Change in volume per atom and substitution energy for point defects in crystals that contain copper

This table gives the change in volume per atom and substitution energy of 11 point defects in crystals that contain copper. Every value was computed with PET-OMat-S using UPET.

| crystal | crystal structure | defect | change in volume (%) | substitution energy (eV) |
|---|---|---|---|---|
| CrCuSnS4 | Imma | Hf-doped, cell of 28 atoms | -0.603 | -3.281 |
| SmCu4Ag | F-43m | Pd-doped, cell of 24 atoms | -0.693 | -0.722 |
| YCuO2 | R-3m | Zn-doped, cell of 28 atoms | 0.364 | 0.103 |
| CoCuSn4 | P4/mmm | Fe-doped, cell of 24 atoms | -2.295 | 0.276 |
| Al4NiCu | P3m1 | Si-doped, cell of 24 atoms | -0.511 | 0.286 |
| Cu2Sb | P4/nmm | Ag-doped, −1.5% biaxial strain in the (001) plane, cell of 24 atoms | 1.269 | 0.415 |
| Cu3AsS4 | P-43m | Ag-doped, cell of 32 atoms | 1.790 | 0.549 |
| AlGaCu2Se4 | I-4 | Te-doped, cell of 32 atoms | 1.489 | 0.615 |
| CuInS2 | P-4m2 | Ni-doped, cell of 32 atoms | -0.372 | 0.635 |
| Cu2GeO4 | I4_1/amd | In-doped, cell of 28 atoms | 2.868 | 1.163 |
| AlInCu2O4 | C2/m | Hg-doped, cell of 32 atoms | 5.165 | 6.412 |

Sorting by substitution energy shows a tendency: the higher the substitution energy, the larger the change in volume per atom, with some departures. For Fe-doped CoCuSn4 (substitution energy 0.276 eV, change in volume per atom -2.295 %) and Hf-doped CrCuSnS4 (substitution energy -3.281 eV, change in volume per atom -0.603 %), the tendency fails: the higher substitution energy belongs to Fe-doped CoCuSn4, yet its change in volume per atom is smaller. Splitting the table, the 3 crystals that contain oxygen average 2.559 eV in substitution energy, while the others average -0.153 eV. Values of substitution energy range from -3.281 eV for Hf-doped CrCuSnS4 up to 6.412 eV for Hg-doped AlInCu2O4. Each defect is neutral, and its energy assumes atoms exchanged with the pure elements.